Table of static permittivity and transverse speed of sound: crystals that contain strontium

The table below gives the static permittivity and transverse speed of sound of 12 crystals that contain strontium. All values were calculated with PBE in Quantum ESPRESSO 7.5.

```json
[
  {"crystal": "SrO", "structure": "rock salt", "static relative permittivity": 20.6, "transverse speed of sound (km/s)": 3.36},
  {"crystal": "Sr4Se3S", "structure": "Pm-3m", "static relative permittivity": 12.5, "transverse speed of sound (km/s)": 2.58},
  {"crystal": "Sr4SeS3", "structure": "Pm-3m", "static relative permittivity": 12.3, "transverse speed of sound (km/s)": 2.85},
  {"crystal": "SrTe", "structure": "rock salt", "static relative permittivity": 12.0, "transverse speed of sound (km/s)": 2.08},
  {"crystal": "SrS", "structure": "rock salt", "static relative permittivity": 11.9, "transverse speed of sound (km/s)": 3.01},
  {"crystal": "SrSe", "structure": "rock salt", "static relative permittivity": 11.9, "transverse speed of sound (km/s)": 2.47},
  {"crystal": "BaSrCl2F2", "structure": "Imma", "static relative permittivity": 11.9, "transverse speed of sound (km/s)": 2.10},
  {"crystal": "SrBr2", "structure": "fluorite", "static relative permittivity": 9.3, "transverse speed of sound (km/s)": 1.58},
  {"crystal": "SrCl2", "structure": "fluorite", "static relative permittivity": 8.5, "transverse speed of sound (km/s)": 2.09},
  {"crystal": "RbSrCl3", "structure": "Cmcm", "static relative permittivity": 7.1, "transverse speed of sound (km/s)": 1.63},
  {"crystal": "CsRbSr2Cl6", "structure": "Amm2", "static relative permittivity": 6.8, "transverse speed of sound (km/s)": 1.60},
  {"crystal": "CsSrCl3", "structure": "Cmcm", "static relative permittivity": 6.7, "transverse speed of sound (km/s)": 1.57}
]
```

Crystals with a higher transverse speed of sound mostly have a higher static permittivity as well. The tendency does not hold for SrS and Sr4Se3S. With 3.01 km/s against 2.58 km/s, SrS has the higher transverse speed of sound, but with 11.9 against 12.5, its static permittivity is lower. The static permittivity ranges from 6.7 for CsSrCl3 to 20.6 for SrO. The 5 crystals that contain chlorine have a mean static permittivity of 8.2. For the others, the mean is 12.9.